Mean nearest-neighbour distance, formation energy and density of crystals that contain tungsten, calculated

We calculated mean nearest-neighbour distance, formation energy and density for 12 crystals that contain tungsten. The runs used LDA in VASP. Results are in the table. The calculations do not give the mean atomic mass. The formula fixes it.

```
crystal,structure,mean nearest-neighbour distance (Å),formation energy (eV/atom),mean atomic mass (u),density (g/cm³)
Ta3Al5W2,P4/mmm,2.752,-0.08,105,11.152
WSiSn,Cm,2.647,0.08,110,11.344
ZrWSi2,Pmmm,2.614,-0.22,83,8.852
ZrWSi,Ima2,2.597,-0.46,101,10.450
W2MoSiGe5,C2,2.595,-0.09,95,10.941
ZrWSeS3,P3m1,2.488,-1.10,75,6.377
TaWMoP3,P3m1,2.448,-0.76,92,10.600
TiFe8W3,P3m1,2.392,-0.25,87,12.660
MgWS4,P2/c,2.310,-0.76,56,4.784
Nb2W3C2N3,Pm,2.176,-0.84,80,12.995
HfWO5,Amm2,1.900,-2.98,63,7.623
CrWO6,P4mm,1.722,-2.10,41,5.417
```

Nb2W3C2N3 has the highest density in the table, at 12.995 g/cm³. MgWS4 has the lowest, at 4.784 g/cm³. Sorting by density roughly sorts by mean atomic mass too. A higher density mostly means a higher mean atomic mass. The trend fails for Nb2W3C2N3 and ZrWSi. Of the two, Nb2W3C2N3 has the higher density, at 12.995 g/cm³ against 10.450 g/cm³. Yet its mean atomic mass of 80 u is lower than the 101 u of ZrWSi. The volume per atom of ZrWSi is 16.1 Å³. For Nb2W3C2N3 it is 10.3 Å³. This is why ZrWSi is less dense, even with heavier atoms. Density equals mean atomic mass divided by volume per atom.